For each of 12 point defects in crystals that contain hafnium, the table gives distance to the site's neighbours, change in volume per atom and density of states near the Fermi level. These are PBE results obtained with GPAW.

\begin{tabular}{lrrrrr}
\hline
crystal & crystal structure & defect & mean distance to neighbours (Å) & change in volume (\%) & DOS within 0.4 eV of the Fermi level (states/eV per atom) \\
\hline
HfTi2C3 & P-3m1 & 12.5\% W & 2.18 & -0.2 & 0.222 \\
HfNbAlC & P-3m1 & 12.5\% Sc & 2.27 & 0.1 & 0.356 \\
ZrHfC2 & R-3m & 12.5\% F & 2.44 & 0.8 & 0.247 \\
HfC & rock salt & Cl-doped, cell of 32 atoms & 2.52 & 2.5 & 0.202 \\
HfAl2 & cubic Laves & 25\% Au & 2.64 & 1.0 & 0.639 \\
HfTi3Si4 & Pm & 25\% Ge & 2.66 & 2.0 & 0.404 \\
Hf2S & P6\_3/mmc & Br-doped, cell of 24 atoms & 2.76 & 1.1 & 0.504 \\
Hf4Co7Ge6 & Im-3m & 25\% Nb & 2.77 & -1.1 & 0.613 \\
ZrHfTa2Si4 & Pmm2 & 25\% Nb, +2\% biaxial strain in the (001) plane & 2.88 & -0.2 & 0.485 \\
Hf5Ge3 & P6\_3/mcm & 8.33\% Al & 2.94 & 0.4 & 0.517 \\
HfCo2Si2 & I4/mmm & Zr-doped, −1.5\% biaxial strain in the (001) plane, cell of 25 atoms & 2.96 & 0.1 & 0.540 \\
Hf5Ga3 & P6\_3/mcm & 10\% Nb & 3.23 & -1.5 & 0.680 \\
\hline
\end{tabular}

Distance to the site's neighbours: maximum 3.23 Å (Hf5Ga3 with 10% Nb), minimum 2.18 Å (HfTi2C3 with 12.5% W). Crystals with a larger distance to the site's neighbours mostly have a higher density of states near the Fermi level as well. Compare ZrHfTa2Si4 with 25% Nb and HfAl2 with 25% Au: distance to the site's neighbours 2.88 Å against 2.64 Å, density of states near the Fermi level 0.485 states/eV per atom against 0.639 states/eV per atom. Here the larger distance to the site's neighbours comes with a density of states near the Fermi level that is lower.